### Results for single layers: minimum direct gap and electron affinity

Below are 9 single layers. Their minimum direct gap and electron affinity come from calculations with LDA, run in VASP 6.6.1. The atomic positions and cell shapes had already been relaxed with PBE. The present calculations start from those structures.

| crystal | minimum direct gap (eV) | electron affinity (eV) |
|---|---|---|
| ZnHgCl4 | 2.351 | 5.3 |
| Sc2SnTe4 | 0.945 | 4.8 |
| MoS3 | 1.307 | 5.6 |
| MgSn2O3 | 2.143 | 3.0 |
| ZnSn2O3 | 2.054 | 3.3 |
| ZrTiSn2S8 | 0.231 | 6.6 |
| SnBi2Te4 | 0.996 | 4.7 |
| MoO3 | 2.724 | 7.0 |
| ZnHgI4 | 1.879 | 4.6 |

We find no clear trend connecting minimum direct gap and electron affinity for these crystals. Averaged over the 5 crystals that contain tin, the electron affinity is 4.5 eV. Averaged over all other crystals, it is 5.6 eV. For the electron affinity, the two ends of the range are MoO3 and MgSn2O3. MoO3 sits at the top with 7.0 eV, and MgSn2O3 sits at the bottom with 3.0 eV.